## Computed density and volume per atom across crystals of space group Cmcm

Below are 17 crystals of space group Cmcm with their density and volume per atom, as calculated in VASP with PBE. The mean atomic mass is not a calculated result. It follows directly from the formula.

```
crystal  density (g/cm³)  mean atomic mass (u)  volume per atom (Å³)
Be                  1.89                     9                  7.91
BeC                 2.65                    11                  6.59
MgC                 2.92                    18                 10.32
BeS                 2.08                    21                 16.39
CaC                 2.63                    26                 16.41
TiAl                3.76                    37                 16.53
GeN                 6.22                    43                 11.56
AlNi2               6.83                    48                 11.69
Ga2TeS5             3.73                    53                 23.77
PdC                 8.72                    59                 11.28
LaAl3Ag             5.13                    66                 21.23
SnS                 5.00                    75                 25.04
BaSi                4.30                    83                 31.97
KI                  2.97                    83                 46.38
InAs                6.52                    95                 24.16
Cd                  8.08                   112                 23.10
CsIn                3.73                   124                 55.14
```

On the whole, the mean atomic mass and the volume per atom go up together: a higher mean atomic mass tends to come with a larger volume per atom. PdC and CaC go the other way. Although the mean atomic mass of PdC (59 u) is higher than that of CaC (26 u), the volume per atom of PdC (11.28 Å³) is smaller than that of CaC (16.41 Å³). Down the group, the volume per atom climbs step by step: BeC 6.59 Å³, MgC 10.32 Å³, CaC 16.41 Å³. Of all crystals in the table, CsIn has the largest volume per atom (55.14 Å³) and BeC the smallest volume per atom (6.59 Å³).